We ran PW91 calculations in SIESTA on 17 crystals of space group P6/mmm, and the table shows the resulting density, density of states near the Fermi level and volume per atom. Note on the columns: the mean atomic mass follows from the formula alone and does not depend on the calculations.

```
crystal  density (g/cm³)  DOS within 0.2 eV of the Fermi level (states/eV per atom)  volume per atom (Å³)  mean atomic mass (u)
LaCo5              8.264                                                       1.65                 14.52                 72.26
LaIr5             16.845                                                       1.32                 18.07                183.34
Ta                16.201                                                       1.04                 18.55                180.95
LaNi5              8.370                                                       0.97                 14.30                 72.06
CaPd5              8.642                                                       0.93                 18.32                 95.36
LaPd5              9.887                                                       0.85                 18.78                111.83
LaPt5             16.194                                                       0.71                 19.04                185.72
CaPt5             15.146                                                       0.64                 18.56                169.25
YC2                5.686                                                       0.46                 10.99                 37.64
CaCu5              6.503                                                       0.42                 15.23                 59.63
NaZn2              4.584                                                       0.35                 18.57                 51.25
TaB2              12.115                                                       0.34                  9.26                 67.52
BaAu2             10.304                                                       0.32                 28.54                177.09
YB2                5.048                                                       0.32                 12.12                 36.84
AlB2               3.080                                                       0.13                  8.73                 16.20
ZrB2               6.054                                                       0.11                 10.32                 37.61
HfB2              11.063                                                       0.10                 10.01                 66.70
```

The largest volume per atom in the table belongs to BaAu2 (28.54 Å³), and the smallest to AlB2 (8.73 Å³). Crystals with a higher mean atomic mass mostly have a larger volume per atom as well, although the trend is not strict. One exception to this is LaCo5, which has a higher mean atomic mass than NaZn2 (72.26 u against 51.25 u), yet its volume per atom of 14.52 Å³ is smaller than the 18.57 Å³ of NaZn2.